# Results for crystals that contain sulfur, mean nearest-neighbour distance and band gap

Below are 17 crystals that contain sulfur with their mean nearest-neighbour distance and band gap. The values were calculated with PBE, using the unnamed code.

```
crystal               mean nearest-neighbour distance (Å)  band gap (eV)
Ti2SN2 (Cmc2_1)                                     1.984           1.30
MgPbS2 (P3m1)                                       2.569           1.24
VCu3S4 (P-43m)                                      2.252           1.02
AsPS4 (I-4)                                         2.140           0.99
WS3 (Cmce)                                          2.230           0.85
LiCuS (half-Heusler)                                2.412           0.85
Cd3Sn3Se5S (P3m1)                                   2.728           0.56
Pb4SeS3 (Cmmm)                                      3.012           0.42
TiS2 (Pca2_1)                                       2.374           0.35
ZnPt3S4O2 (Amm2)                                    2.220           0.00
FeS (NiAs type)                                     2.306           0.00
FeCu2GeS4 (I-42m)                                   2.300           0.00
FeS (I-4m2)                                         2.208           0.00
ZnHg5S6 (Pm)                                        2.512           0.00
PtGe3Te2SeS (Pm)                                    2.661           0.00
Cd3Pb3Te5S (Pmmm)                                   3.071           0.00
MnNi6S8 (Fm-3m)                                     2.345           0.00
```

The mean nearest-neighbour distance ranges from 1.984 Å for Ti2SN2 to 3.071 Å for Cd3Pb3Te5S. For this set, the band gap and the mean nearest-neighbour distance appear unrelated.